This table lists the density and mean nearest-neighbour distance of 14 crystals that contain oxygen, calculated with B3PW91 in VASP. Unlike the other columns, the mean atomic mass is obtained from the formula alone.

\begin{tabular}{lrrrr}
\hline
crystal & structure & density (g/cm³) & mean nearest-neighbour distance (Å) & mean atomic mass (u) \\
\hline
AlInO2 & I4mm & 4.79 & 1.98 & 43 \\
ScAgO2 & R-3m & 5.49 & 2.09 & 46 \\
YAgO2 & R-3m & 5.73 & 2.12 & 57 \\
BaSiO3 & cubic perovskite & 6.52 & 2.05 & 43 \\
AlIn3O4 & Amm2 & 5.37 & 2.01 & 54 \\
AlO & I4/mmm & 2.80 & 1.92 & 21 \\
LaSO & Cmce & 5.31 & 2.29 & 62 \\
SrO & zinc blende & 3.91 & 2.43 & 52 \\
InO & I4/mmm & 5.93 & 2.20 & 65 \\
Al3InO4 & Amm2 & 3.84 & 1.93 & 32 \\
SrSiO3 & cubic perovskite & 5.53 & 1.98 & 33 \\
SrO & rock salt & 4.98 & 2.59 & 52 \\
HfSiO4 & I4\_1/amd & 6.99 & 1.71 & 45 \\
SiPbO3 & cubic perovskite & 9.19 & 2.01 & 57 \\
\hline
\end{tabular}

Across the table, the mean nearest-neighbour distance mostly rises with the mean atomic mass, though not in every case. YAgO2 and SrO (zinc blende) run against the tendency: with a mean atomic mass of 57 u against 52 u, YAgO2 has the higher mean atomic mass, whereas its mean nearest-neighbour distance, 2.12 Å against 2.43 Å, is smaller.